**Electron affinity, mean nearest-neighbour distance and surface energy of films that contain tin**

Below are 8 films that contain tin with their electron affinity, mean nearest-neighbour distance and surface energy. All values were calculated with PBEsol using the unnamed code.

```
crystal	crystal structure	film	electron affinity (eV)	mean nearest-neighbour distance (Å)	surface energy (J/m²)
Cd2SiSnP4(100)	I-4	5.8 Å	3.89	2.353	0.72
Ba2SnPbO6(100)	I4/m	8.9 Å	5.44	2.156	0.97
ZnSnSbAs(11-20)	R3m	4.3 Å	4.27	2.517	0.46
GeSn4Te2S3(010)	R3m	6.2 Å	4.18	2.616	0.40
Si3GeSnC3(11-20)	R3m	8.4 Å	4.48	1.951	1.12
Mg2SnS3(010)	Immm	13.7 Å	3.31	2.617	0.26
GeSnTeSe(11-20)	R3m	6.3 Å	4.22	2.637	0.44
Sn2Pb3Te4Se(100)	I4mm	4.5 Å	3.66	2.940	0.25
```

The tendency is clear but not strict: a larger electron affinity usually means a higher surface energy. An exception: GeSnTeSe(11-20), with electron affinity 4.22 eV, has a surface energy of 0.44 J/m², while Cd2SiSnP4(100), with electron affinity 3.89 eV, has 0.72 J/m². So GeSnTeSe(11-20) has the larger electron affinity, but its surface energy is lower.